**Outward shift of the neighbours and maximum shift of a host atom for point defects in crystals that contain arsenic**

The table below lists the outward shift of the neighbours and maximum shift of a host atom of 9 point defects in crystals that contain arsenic, calculated at the PET-OMat-S level with UPET.

| crystal | crystal structure | defect | mean outward shift of neighbours (Å) | max. shift of a host atom (Å) |
|---|---|---|---|---|
| Si2AsP | – | As vacancy (site 3 of 3), sheet, cell of 35 atoms | -0.305 | 0.748 |
| ZnSnAsP | P3m1 | Sn vacancy, cell of 35 atoms | -0.223 | 0.367 |
| Na2MgZnAs2 | P-4m2 | Na vacancy, −2% biaxial strain in the (001) plane, cell of 23 atoms | -0.043 | 0.110 |
| Ga2AsP | C2 | Ga vacancy (next to 2 As and 2 P), cell of 35 atoms | -0.142 | 0.191 |
| Ga2In3Sb2As3 | R3m | In-on-Ga antisite (next to 1 As and 3 Sb), cell of 30 atoms | 0.133 | 0.136 |
| AlAs | wurtzite | Al vacancy, cell of 71 atoms | -0.200 | 0.206 |
| GaB5As6 | Pmm2 | B vacancy (site 3 of 3), cell of 23 atoms | 0.029 | 0.071 |
| Al2AsP | Pm | P vacancy (site 1 of 3), cell of 23 atoms | -0.086 | 0.211 |
| Ga3AlAs4 | Amm2 | Al vacancy, cell of 31 atoms | -0.185 | 0.238 |

On the whole, crystals with a larger outward shift of the neighbours have a smaller maximum shift of a host atom. This does not hold for every pair. The In-on-Ga antisite in Ga2In3Sb2As3 has the larger outward shift of the neighbours (0.133 Å against -0.043 Å for the Na vacancy in Na2MgZnAs2), yet its maximum shift of a host atom is larger: 0.136 Å against 0.110 Å. Of the crystals listed, the In-on-Ga antisite in Ga2In3Sb2As3 has the largest outward shift of the neighbours (0.133 Å) and the As vacancy in Si2AsP the smallest (-0.305 Å).